Computed change in volume per atom and distance to the site's neighbours for point defects in crystals that contain aluminium

The table below lists the change in volume per atom and distance to the site's neighbours of 9 point defects in crystals that contain aluminium, all calculated with MACE-MPA-0+D3(BJ) in MACE 0.3.16.

| crystal | crystal structure | defect | change in volume (%) | mean distance to neighbours (Å) |
|---|---|---|---|---|
| Al2AsP | P3m1 | In-doped, cell of 36 atoms | 1.129 | 2.59 |
| AlGaInP3 | P3m1 | Cd-doped, cell of 24 atoms | -0.182 | 2.52 |
| AlIn2N3 | P3m1 | 16.7% C | 3.300 | 2.11 |
| Al2GaInN4 | P3m1 | Zn-doped, cell of 32 atoms | 0.342 | 2.03 |
| ScAl2N3 | P6_3mc | 4.17% C | 0.137 | 2.02 |
| GaAlN2 | P3m1 | Ge-doped, cell of 32 atoms | 0.724 | 1.91 |
| AlB3N4 | Cm | 6.25% Si | 6.553 | 1.87 |
| ScAlN2 | P3m1 | 11.1% Si | -0.789 | 1.81 |
| AlBN2 | C222 | 25% Si, +3% biaxial strain in the (110) plane | 3.652 | 1.77 |

No crystal here has a distance to the site's neighbours above that of In-doped Al2AsP, 2.59 Å, and none falls below that of AlBN2 with 25% Si, 1.77 Å. The changes in volume per atom scatter without a clear trend when we order the crystals by distance to the site's neighbours.